# Crystals of the CsCl type: lattice parameter a, density, elastic constant C11 and elastic constant C44

Using VASP with PBE, the lattice parameter a, density, elastic constant C11 and elastic constant C44 were calculated for 14 crystals of the CsCl type. The table shows the results.

| crystal | a (Å) | density (g/cm³) | C11 (GPa) | C44 (GPa) |
|---|---|---|---|---|
| SrMg | 4.19 | 2.5 | 27.34 | 19.3 |
| BaHg | 4.20 | 7.6 | 36.78 | 14.8 |
| SrTl | 4.12 | 6.9 | 37.58 | 21.7 |
| LuMg | 3.73 | 6.4 | 57.89 | 48.3 |
| LaHg | 3.91 | 9.4 | 61.74 | 24.5 |
| ScGa | 3.36 | 5.0 | 89.41 | 65.2 |
| TiPd | 3.17 | 8.0 | 122.62 | 46.0 |
| TiAg | 3.28 | 7.3 | 123.25 | 65.2 |
| ZnNi | 2.89 | 8.5 | 138.65 | 105.7 |
| HfCu | 3.24 | 11.8 | 144.18 | 42.6 |
| AlRh | 3.00 | 8.0 | 290.34 | 109.2 |
| NiB | 2.52 | 7.2 | 338.61 | 79.6 |
| TaMo | 3.23 | 13.7 | 379.42 | 64.9 |
| RuGe | 3.04 | 10.3 | 391.46 | 42.1 |

For the density, the extremes are TaMo at 13.7 g/cm³ and SrMg at 2.5 g/cm³. In most cases, a crystal with a higher elastic constant C11 also has a higher density. NiB goes against this tendency. Its elastic constant C11 is higher than that of LaHg (338.61 GPa against 61.74 GPa), yet its density, 7.2 g/cm³, is lower than the 9.4 g/cm³ of LaHg.